Calculated density of states near the Fermi level and work function of films with (11-20) faces

Listed in this table are 8 films with (11-20) faces, together with their density of states near the Fermi level and work function. All values were calculated with LDA using VASP. All structures used here were first relaxed with PBE.

\begin{tabular}{lrrrr}
\hline
crystal & crystal structure & film & DOS within 0.2 eV of the Fermi level (states/eV per atom) & work function (eV) \\
\hline
MoP(11-20) & WC type & 11.3 Å & 0.76 & 4.86 \\
TiAl(11-20) & WC type & 5.8 Å & 0.78 & 3.68 \\
Al3NiPt(11-20) & P3m1 & 8.3 Å & 0.35 & 4.90 \\
Y2C(11-20) & R-3m & 5.4 Å & 1.21 & 3.14 \\
TaN(11-20) & WC type & 8.9 Å & 0.53 & 4.68 \\
AlAg(11-20) & R-3m & 10.4 Å & 0.39 & 4.51 \\
TiSiN2(11-20) & R-3m & 4.2 Å & 0.55 & 4.28 \\
Al3CuIr(11-20) & P3m1 & 8.4 Å & 0.39 & 4.86 \\
\hline
\end{tabular}

Taken as a whole, the table shows a smaller work function for crystals whose density of states near the Fermi level is higher. The tendency does not hold for MoP(11-20) and AlAg(11-20). With a density of states near the Fermi level of 0.76 states/eV per atom, MoP(11-20) lies above AlAg(11-20) at 0.39 states/eV per atom, yet the work function of MoP(11-20) is larger, with 4.86 eV against 4.51 eV. Of the crystals listed, 4 contain aluminium. Their mean density of states near the Fermi level is 0.48 states/eV per atom, compared with 0.76 states/eV per atom for the others.